For 11 point defects in crystals that contain phosphorus, the defect formation energy and outward shift of the neighbours were calculated with MACE-MPA-0, using MACE. The table collects the results.

```
crystal      crystal structure                                                      defect  defect formation energy (eV)  mean outward shift of neighbours (Å)
Ta2AsP                    Imm2                          P-on-As antisite, cell of 36 atoms                        −0.711                                   0.0
Al4Ga4As3P5                 Cm            As-on-P antisite (site 1 of 5), cell of 32 atoms                         0.181                                   0.1
In3As2P                   P3m1  As-on-In antisite (next to 3 As and 1 P), cell of 24 atoms                         1.398                                  −0.1
Co3Ni3As4P2                 Cm  Co-on-P antisite (next to 3 Co and 2 Ni), cell of 24 atoms                         1.847                                   0.2
SiGe5AsP5                    –            P vacancy (site 2 of 5), sheet, cell of 35 atoms                         1.869                                  −0.2
Si2P2O                  Cmc2_1                                 P vacancy, cell of 29 atoms                         2.075                                  −0.5
In5As4P                    R3m                  In vacancy (site 4 of 5), cell of 29 atoms                         2.589                                  −0.3
GaIn4P5                    R3m                  In vacancy (site 4 of 4), cell of 29 atoms                         2.927                                  −0.2
Al7AsP6                     Cm                  Al vacancy (site 3 of 7), cell of 41 atoms                         3.565                                  −0.1
TaWMo3P5                  P3m1            Mo-on-P antisite (site 4 of 5), cell of 30 atoms                         3.788                                   0.1
MoP                   P6_3/mmc            P-on-Mo antisite (site 2 of 2), cell of 32 atoms                         4.793                                   0.0
```

The highest defect formation energy belongs to the P-on-Mo antisite in MoP (4.793 eV), the lowest defect formation energy to the P-on-As antisite in Ta2AsP (−0.711 eV). For these crystals, the outward shift of the neighbours and the defect formation energy appear unrelated.

All defects are taken as neutral. Their energies are given for atoms exchanged with the pure elements.